I ran HSE06@PBE calculations in GPAW for 16 antimony-doped crystals. The table gives their gap between filled and empty levels and maximum atomic spin moment. I took structures that had already been relaxed with PBEsol.

```json
[
  {"crystal": "BeF2", "crystal structure": "P6_222", "defect": "Sb-doped, cell of 27 atoms", "gap between filled and empty levels (eV)": 2.312, "max. spin moment of an atom (μB)": 0.35},
  {"crystal": "SiO2", "crystal structure": "P4_32_12", "defect": "Sb-doped, cell of 24 atoms", "gap between filled and empty levels (eV)": 1.874, "max. spin moment of an atom (μB)": 0.19},
  {"crystal": "MgF2", "crystal structure": "P4_2/mnm", "defect": "Sb-doped, −2.4% biaxial strain in the (001) plane, cell of 24 atoms", "gap between filled and empty levels (eV)": 1.872, "max. spin moment of an atom (μB)": 0.33},
  {"crystal": "SiGeO4", "crystal structure": "I-4", "defect": "Sb-doped, cell of 30 atoms", "gap between filled and empty levels (eV)": 1.870, "max. spin moment of an atom (μB)": 0.21},
  {"crystal": "Zr2SiGeO8", "crystal structure": "P-4m2", "defect": "Sb-doped, cell of 24 atoms", "gap between filled and empty levels (eV)": 1.864, "max. spin moment of an atom (μB)": 0.18},
  {"crystal": "K2PdCl4", "crystal structure": "P4/mmm", "defect": "Sb-doped, cell of 28 atoms", "gap between filled and empty levels (eV)": 1.533, "max. spin moment of an atom (μB)": 0.30},
  {"crystal": "GeO2", "crystal structure": "P4_12_12", "defect": "Sb-doped, cell of 24 atoms", "gap between filled and empty levels (eV)": 1.445, "max. spin moment of an atom (μB)": 0.18},
  {"crystal": "MgZnSiO4", "crystal structure": "Imma", "defect": "Sb-doped, cell of 28 atoms", "gap between filled and empty levels (eV)": 1.308, "max. spin moment of an atom (μB)": 0.24},
  {"crystal": "SiGeSn2O8", "crystal structure": "C2", "defect": "Sb-doped, cell of 24 atoms", "gap between filled and empty levels (eV)": 1.295, "max. spin moment of an atom (μB)": 0.19},
  {"crystal": "K3Na3B2S6", "crystal structure": "P-1", "defect": "Sb-doped, cell of 28 atoms", "gap between filled and empty levels (eV)": 1.240, "max. spin moment of an atom (μB)": 0.27},
  {"crystal": "SiGe2SnO8", "crystal structure": "C2", "defect": "Sb-doped, cell of 24 atoms", "gap between filled and empty levels (eV)": 1.232, "max. spin moment of an atom (μB)": 0.18},
  {"crystal": "Si3N4", "crystal structure": "P31c", "defect": "Sb-doped, cell of 28 atoms", "gap between filled and empty levels (eV)": 1.121, "max. spin moment of an atom (μB)": 0.20},
  {"crystal": "Ga2CdS4", "crystal structure": "I-4", "defect": "Sb-doped, cell of 35 atoms", "gap between filled and empty levels (eV)": 0.924, "max. spin moment of an atom (μB)": 0.23},
  {"crystal": "Zn4CdSe4S", "crystal structure": "R3m", "defect": "Sb-doped, cell of 30 atoms", "gap between filled and empty levels (eV)": 0.872, "max. spin moment of an atom (μB)": 0.23},
  {"crystal": "Zn3CdSeS3", "crystal structure": "R3m", "defect": "Sb-doped, cell of 32 atoms", "gap between filled and empty levels (eV)": 0.807, "max. spin moment of an atom (μB)": 0.23},
  {"crystal": "Al2TeSe", "crystal structure": "–", "defect": "Sb-doped, sheet, cell of 36 atoms", "gap between filled and empty levels (eV)": 0.776, "max. spin moment of an atom (μB)": 0.20}
]
```

Maximum atomic spin moment and gap between filled and empty levels don't seem to be related here in any clear way. The mean gap between filled and empty levels is 0.818 eV for the 3 crystals that contain selenium. It is 1.530 eV for all others. The gap between filled and empty levels of Sb-doped BeF2 is the largest here, 2.312 eV. The gap between filled and empty levels of Sb-doped Al2TeSe is the smallest, 0.776 eV.